Calculated density and volume per atom of 12 crystals of three elements are collected in the table. All values were obtained with LDA in VASP.

| crystal | structure | density (g/cm³) | volume per atom (Å³) |
|---|---|---|---|
| Mg4SiGe | P4/mmm | 2.66 | 20.624 |
| Sr3LaSi8 | C222 | 4.06 | 21.360 |
| Y2CF | R-3m | 5.73 | 15.132 |
| GaAgSe2 | P-4m2 | 5.91 | 23.583 |
| V6CN2 | P312 | 6.30 | 10.131 |
| In3BN4 | P3m1 | 6.66 | 12.825 |
| In4Bi3Sb | P-43m | 6.94 | 36.135 |
| CdSiBi2 | P3m1 | 7.10 | 32.667 |
| InCuTe2 | P4/mmm | 7.52 | 23.921 |
| WSiO4 | Cmmm | 8.28 | 9.221 |
| TaMo3C4 | Pm-3m | 10.47 | 10.251 |
| NiAgIr2 | P4/mmm | 16.86 | 13.567 |

Across these crystals, the volume per atom does not follow the density in any clear way. Density is the ratio of mean atomic mass to volume per atom. The conversion from u per Å³ to g/cm³ is a factor of 1.6605. Of the crystals in the table, NiAgIr2 has the highest density (16.86 g/cm³) and Mg4SiGe the lowest density (2.66 g/cm³).